The following values of the minimum optical phonon frequency and maximum zone-centre phonon frequency without LO shift refer to 9 crystals that contain cadmium and were obtained from PET-MAD-S 1.6+D3(BJ) calculations performed with UPET 0.3.1. Unlike the other columns, the mean atomic mass is obtained from the formula alone and not from the calculations.

| crystal | structure | min. optical phonon at Γ (cm⁻¹) | mean atomic mass (u) | max. phonon at Γ, no LO shift (cm⁻¹) |
|---|---|---|---|---|
| HgCdTe2 | P3m1 | 24.2 | 142.05 | 147 |
| Cd3Hg2Te5 | R3m | 12.7 | 137.64 | 158 |
| CdHgTeSe | R3m | 23.8 | 129.89 | 163 |
| CdAg2GeTe4 | I-42m | 30.0 | 113.90 | 221 |
| Cd6Te4SeS | C222 | 29.1 | 107.99 | 241 |
| Cd4TeS3 | P-43m | 43.7 | 84.18 | 272 |
| Ca2CdSnCl8 | P4mm | −101.9 | 49.57 | 326 |
| ZnCdH2F2 | Cmmm | −84.7 | 36.30 | 1480 |
| Li2MgCdF6 | P4/mmm | −256.6 | 26.46 | 646 |

The maximum zone-centre phonon frequency without LO shift ranges from 147 cm⁻¹ for HgCdTe2 to 1480 cm⁻¹ for ZnCdH2F2. For most pairs of crystals in the table, the one with the higher mean atomic mass has the lower maximum zone-centre phonon frequency without LO shift.

One departure from this pattern concerns ZnCdH2F2 and Li2MgCdF6. The mean atomic mass of ZnCdH2F2 is higher (36.30 u against 26.46 u), while its maximum zone-centre phonon frequency without LO shift is higher (1480 cm⁻¹ against 646 cm⁻¹). The 6 crystals that contain tellurium have a mean maximum zone-centre phonon frequency without LO shift of 200 cm⁻¹, against 817 cm⁻¹ for the remaining entries.

The table reports phonon frequencies, with imaginary values written as negative numbers. A structure that has one or more of these is not stable in this form.